**Work function, density of states near the Fermi level and maximum atomic spin moment of films that contain nickel**

The table below lists the work function, density of states near the Fermi level and maximum atomic spin moment of 15 films that contain nickel. All values were calculated with PBE in SIESTA 5.4.2. Before these calculations, the crystal structures had been relaxed with PBEsol.

```
crystal          crystal structure    film  work function (eV)  DOS within 0.2 eV of the Fermi level (states/eV per atom)  max. spin moment of an atom (μB)
FeNi(101)                   P4/mmm   6.1 Å                 4.7                                                       0.87                             2.853
Mn2ZnNi(110)                P4/mmm   6.1 Å                 4.2                                                       0.54                             3.780
Fe3Ni(111)              Cu3Au type  10.0 Å                 4.7                                                       1.19                             2.698
ZnFeNi2(110)                  Pmmm   6.1 Å                 4.5                                                       0.72                             2.871
Co2NiCu(100)                I4/mmm   6.9 Å                 4.4                                                       1.31                             1.875
Ni2Cu3(110)                 I4/mmm   5.3 Å                 4.7                                                       1.11                             0.424
Co2Ni2Pt(11-20)                R3m   7.7 Å                 4.2                                                       1.31                             1.968
CoNiPd(110)                   I4mm   9.2 Å                 4.6                                                       1.22                             1.988
Ni2Pt(001)                    Immm   7.7 Å                 4.0                                                       1.66                             0.835
Ni3Cu(111)              Cu3Au type   8.1 Å                 5.0                                                       1.32                             0.540
Fe2CoNiB2(110)                Fmm2   5.3 Å                 4.3                                                       0.77                             2.841
Fe2Ni(10-11)             CdI2 type   7.9 Å                 4.6                                                       1.09                             2.840
NiPd(11-20)                   R-3m   6.6 Å                 4.3                                                       1.57                             0.907
MnCoNiPt(110)                 Pmm2   6.4 Å                 4.8                                                       1.04                             3.792
NiAg(110)                CsCl type  17.0 Å                 4.5                                                       1.35                             0.499
```

It can be seen that density of states near the Fermi level and maximum atomic spin moment mostly run in opposite directions: the crystals with a higher density of states near the Fermi level usually have a smaller maximum atomic spin moment. An exception to this tendency is formed by NiPd(11-20) and Ni2Cu3(110). The density of states near the Fermi level of NiPd(11-20) is higher (1.57 states/eV per atom against 1.11 states/eV per atom), yet its maximum atomic spin moment (0.907 μB) is larger than that of Ni2Cu3(110) (0.424 μB). If only the 3 crystals that contain copper are considered, a mean maximum atomic spin moment of 0.946 μB is obtained, compared with 2.323 μB for the remaining crystals.